For 13 crystals that contain boron we calculated the densities with PBE+D3(BJ), using VASP 6.6.1, and the results are collected in the table below. The mean atomic mass listed in the table is taken from the formula rather than from the calculations.

| crystal | structure | mean atomic mass (u) | density (g/cm³) |
|---|---|---|---|
| In3B5N8 | Imm2 | 31.9 | 5.0 |
| GaBPN | R3m | 31.4 | 4.4 |
| CdB2I8 | P-3m1 | 104.5 | 4.3 |
| AlB2As3 | Amm2 | 45.6 | 3.8 |
| AlB3As2N6 | P3m1 | 24.4 | 3.7 |
| BP | WC type | 20.9 | 3.5 |
| Al4B4As3PN4 | P-6m2 | 28.9 | 3.3 |
| Al2B2PN3 | R3m | 18.6 | 3.2 |
| YAl2BN4 | Amm2 | 26.2 | 3.2 |
| AlB3P4 | C2/m | 22.9 | 2.4 |
| ScB7P8 | P-6m2 | 23.0 | 2.4 |
| AlB2N3 | P-3m1 | 15.1 | 2.3 |
| B6PN5 | Amm2 | 13.8 | 2.3 |

On the whole, crystals with a higher mean atomic mass also tend to have a higher density, although the trend is not without exceptions. YAl2BN4 and BP go against this tendency: with a mean atomic mass of 26.2 u, YAl2BN4 exceeds BP (20.9 u) in this respect, yet its density, 3.2 g/cm³, is lower than that of BP, 3.5 g/cm³. The volume per atom of YAl2BN4 is 13.643 Å³, against 10.015 Å³ for BP. Because density is the mean atomic mass divided by this volume, the extra room makes YAl2BN4 the less dense crystal even though its atoms are heavier.